## Maximum zone-centre phonon frequency without LO shift, minimum optical phonon frequency, elastic constant C11 and elastic constant C44 for a set of crystals that contain titanium

Here we give the maximum zone-centre phonon frequency without LO shift, minimum optical phonon frequency, elastic constant C11 and elastic constant C44 of 9 crystals that contain titanium. The values come from PET-OMat-S calculations in UPET.

```
crystal     structure  max. phonon at Γ, no LO shift (cm⁻¹)  min. optical phonon at Γ (cm⁻¹)  C11 (GPa)  C44 (GPa)
Li3Ti2Ir3B        R3m                                698.71                               29     289.52         32
TiGa2Ag       Heusler                                183.17                              125     104.42         20
Ti2AlMo        P4/mmm                                301.92                              164     210.38         54
TiTaCoRu         P4mm                                281.73                              125     300.33         78
TiCrN2           P3m1                                564.02                              140     278.53         43
Ti2CuMo        P4/mmm                                283.44                              125     209.35         24
TiWN           I4_1md                                628.03                              109     417.18         68
HfTiGe         P4/nmm                                245.96                               93     113.50         40
TiNbH4           R-3m                               1326.59                              162     224.55         29
```

In most cases, a crystal with a higher elastic constant C44 also has a higher elastic constant C11. This is a tendency, not a law. Compare Ti2AlMo and Li3Ti2Ir3B: elastic constant C44 54 GPa and 32 GPa, elastic constant C11 210.38 GPa and 289.52 GPa. Here the crystal with the higher elastic constant C44 has the lower elastic constant C11, against the trend.